### Calculated lattice parameter b and band gap of crystals of space group P1 that contain sulfur

The table lists the calculated lattice parameter b and band gap of 11 crystals of space group P1 that contain sulfur, obtained at the PBE+D3(BJ) level with VASP.

```json
[
  {"crystal": "ZnCdAsPS6", "b (Å)": 6.12, "band gap (eV)": 1.730},
  {"crystal": "Li4H4SeSO10", "b (Å)": 5.50, "band gap (eV)": 4.246},
  {"crystal": "TaNbW2S8", "b (Å)": 6.46, "band gap (eV)": 0.000},
  {"crystal": "SnSeS", "b (Å)": 6.50, "band gap (eV)": 0.726},
  {"crystal": "NbWMoS6", "b (Å)": 5.56, "band gap (eV)": 0.000},
  {"crystal": "In4SeS3", "b (Å)": 5.93, "band gap (eV)": 0.774},
  {"crystal": "PtSeS", "b (Å)": 6.02, "band gap (eV)": 0.000},
  {"crystal": "SeS5", "b (Å)": 6.18, "band gap (eV)": 1.577},
  {"crystal": "Mo3Se2S4", "b (Å)": 5.53, "band gap (eV)": 0.761},
  {"crystal": "W4Se3S5", "b (Å)": 6.40, "band gap (eV)": 0.898},
  {"crystal": "Nb3Se2S4", "b (Å)": 5.78, "band gap (eV)": 0.000}
]
```

The lattice parameter b ranged from 5.50 Å for Li4H4SeSO10 to 6.50 Å for SnSeS. There was no obvious pattern connecting the band gap to the lattice parameter b in this set.